Table of ionisation energy and band gap: films with (11-20) faces

For 10 films with (11-20) faces, SIESTA calculations at the optB88-vdW level give the ionisation energy and band gap shown below. Before these calculations, each structure was relaxed with PBEsol.

| crystal | crystal structure | film | ionisation energy (eV) | band gap (eV) |
|---|---|---|---|---|
| MgZnPI(11-20) | P3m1 | 8.5 Å | 5.631 | 1.734 |
| AlBiO3(11-20) | R3c | 8.0 Å | 5.872 | 2.063 |
| ZrSiC2(11-20) | R3m | 9.9 Å | 3.580 | 0.760 |
| SrCa4S5(11-20) | R-3m | 6.1 Å | 3.776 | 1.369 |
| Al2GaAs3(11-20) | P3m1 | 8.0 Å | 5.354 | 1.196 |
| Ga2InAs3(11-20) | P3m1 | 4.1 Å | 5.226 | 1.617 |
| Sn2SeS(11-20) | R-3m | 4.1 Å | 4.913 | 1.268 |
| Pb2SeS(11-20) | P3m1 | 8.4 Å | 4.585 | 0.876 |
| AlBN2(11-20) | – | 9 Å, Al at the surface | 5.333 | 2.756 |
| ZnSiN2(11-20) | R3m | 6.1 Å | 5.750 | 1.571 |

By and large, the crystals with the higher ionisation energy are also those with the larger band gap. ZnSiN2(11-20) and AlBN2(11-20) break the pattern. The ionisation energy of ZnSiN2(11-20) is higher (5.750 eV against 5.333 eV), but its band gap is smaller (1.571 eV against 2.756 eV). The band gap is largest for AlBN2(11-20), at 2.756 eV, and smallest for ZrSiC2(11-20), at 0.760 eV.